Comparing crystals of three elements by effective electron mass, band gap and volume per atom

The table below lists the effective electron mass, band gap and volume per atom of 11 crystals of three elements. All values were calculated with BLYP in SIESTA.

\begin{tabular}{lrrrr}
\hline
crystal & structure & electron mass (mₑ) & band gap (eV) & volume per atom (Å³) \\
\hline
ZrGeO4 & P-4m2 & 0.2 & 0.53 & 11.6 \\
NaTaO3 & P4/mbm & 0.4 & 2.16 & 12.5 \\
LiTaO3 & P4/mbm & 0.5 & 2.25 & 11.9 \\
Y2C3N6 & C2/m & 0.8 & 2.36 & 13.5 \\
V2CdO6 & C2/m & 3.5 & 2.39 & 15.1 \\
TaNbO5 & Pmc2\_1 & 0.8 & 2.50 & 18.0 \\
Li2AgBr3 & C2/m & 0.3 & 2.64 & 23.9 \\
La2PbO4 & Cmcm & 0.7 & 2.73 & 19.1 \\
Cs2IF & P4/mbm & 0.4 & 2.97 & 43.0 \\
Sc3BiO6 & R3 & 1.4 & 3.05 & 13.5 \\
SiGeO4 & Cc & 0.7 & 3.95 & 15.4 \\
\hline
\end{tabular}

The largest band gap in the table belongs to SiGeO4 (3.95 eV), and the smallest to ZrGeO4 (0.53 eV). In this table, a larger band gap mostly goes along with a larger volume per atom. This does not hold for Sc3BiO6 and TaNbO5. Although Sc3BiO6 has the larger band gap of the two (3.05 eV against 2.50 eV), its volume per atom is smaller, at 13.5 Å³ against 18.0 Å³.